For 9 crystals that contain sulfur, the volume per atom and band gap were calculated with r2SCAN+rVV10 using the unnamed plane-wave code, and the results are collected below. The mean atomic mass is not a calculated result but follows from the chemical formula.

\begin{tabular}{lrrrr}
\hline
crystal & structure & mean atomic mass (u) & volume per atom (Å³) & band gap (eV) \\
\hline
TiNbW2Se4S4 & P-6m2 & 79.4 & 20.03 & 0.000 \\
In4Sb2Te8S & C2/m & 117.0 & 31.16 & 0.000 \\
LaZnSbS & P4/nmm & 89.5 & 24.98 & 0.000 \\
Ti4Te3Se3S2 & P3m1 & 72.9 & 23.81 & 0.000 \\
HfPdS4 & P2/m & 68.9 & 20.47 & 0.366 \\
Pb3TeS2 & Cmmm & 135.6 & 29.09 & 0.402 \\
CdS & rock salt & 72.2 & 19.99 & 0.733 \\
Ga2S3 & R-3 & 47.1 & 18.48 & 0.927 \\
MgS & Cmcm & 28.2 & 19.98 & 3.428 \\
\hline
\end{tabular}

The volume per atom is usually smaller where the band gap is larger. The trend does not hold for Pb3TeS2 and TiNbW2Se4S4, among others: Pb3TeS2 has the larger band gap of the two (0.402 eV against 0.000 eV) but a larger volume per atom (29.09 Å³ against 20.03 Å³).

Such calculations leave open whether all of these crystals can be made. Several are so far only on paper.